A look at crystals that contain cobalt through their maximum atomic spin moments

For 12 crystals that contain cobalt, we calculated the maximum atomic spin moments with LDA, using SIESTA 5.4.2. The results are collected in the table that follows. The atomic positions and cell shapes come from an earlier relaxation with PBEsol, a different method from the one used for the values themselves. Only the mean atomic mass does not come from the calculations, since it is determined by the formula.

| crystal | structure | mean atomic mass (u) | max. spin moment of an atom (μB) |
|---|---|---|---|
| TiMnCo4Sn2 | P4/nmm | 72.0 | 3.2 |
| Fe5Co4Pd | P4/mmm | 62.1 | 2.8 |
| MnCo3 | P4/mmm | 57.9 | 2.7 |
| MnCoAs | Pmm2 | 62.9 | 2.7 |
| MnCoSi | Pnma | 47.3 | 2.6 |
| MnAl5Co2AuPt | Pm | 70.0 | 1.5 |
| MnAl5Co2NiPt | Pm | 56.1 | 1.1 |
| Al2Co2Ag | R-3m | 55.9 | 1.1 |
| AlCoO3 | cubic perovskite | 26.8 | 0.9 |
| SrYCoO4 | Cmcm | 42.8 | 0.8 |
| Co3Ru4 | R-3m | 83.0 | 0.3 |
| Al6CoPtRh4 | P4/mmm | 69.0 | 0.0 |

The maximum atomic spin moment ranges from 0.0 μB for Al6CoPtRh4 up to 3.2 μB for TiMnCo4Sn2. In this table, the mean atomic mass and the maximum atomic spin moment show no clear relation to each other. Although MnAl5Co2AuPt and Al6CoPtRh4 share almost the same mean atomic mass, 70.0 u and 69.0 u, the maximum atomic spin moment of MnAl5Co2AuPt is 1.5 μB and that of Al6CoPtRh4 is 0.0 μB.